Table of work function and density of states near the Fermi level for films with (001) faces that contain carbon

The table below lists the work function and density of states near the Fermi level of 9 films with (001) faces that contain carbon. All values were calculated with PBEsol in GPAW.

```
crystal         crystal structure                     film  work function (eV)  DOS within 0.2 eV of the Fermi level (states/eV per atom)
TiC(001)                        –  11 Å, Ti at the surface                 4.7                                                      0.162
Si3SnC6(001)                    –   8 Å, Sn at the surface                 4.0                                                      0.206
Zn2C(001)                P4_2/mnm                    8.2 Å                 4.6                                                      0.225
Hf2TiC3(001)                 Immm                   14.3 Å                 3.5                                                      0.271
NbInC2(001)                     –   9 Å, In at the surface                 3.6                                                      0.325
Si3GeC6(001)                    –   8 Å, Ge at the surface                 4.8                                                      0.343
TaNb2CN2(001)                Immm                    9.4 Å                 3.5                                                      0.553
Ti4Si3C(001)                    –   10 Å, C at the surface                 3.2                                                      0.727
Sr4AuHgC2(001)                  –  10 Å, Hg at the surface                 2.9                                                      1.080
```

Sr4AuHgC2(001) came out with the highest density of states near the Fermi level, 1.080 states/eV per atom, and TiC(001) with the lowest density of states near the Fermi level, 0.162 states/eV per atom. When the crystals were compared, those with a larger work function mostly had a lower density of states near the Fermi level. Si3GeC6(001) and Si3SnC6(001) went against this. With 4.8 eV, Si3GeC6(001) had a larger work function than Si3SnC6(001), which had 4.0 eV. Even so, the density of states near the Fermi level of Si3GeC6(001), 0.343 states/eV per atom, was higher than that of Si3SnC6(001), 0.206 states/eV per atom.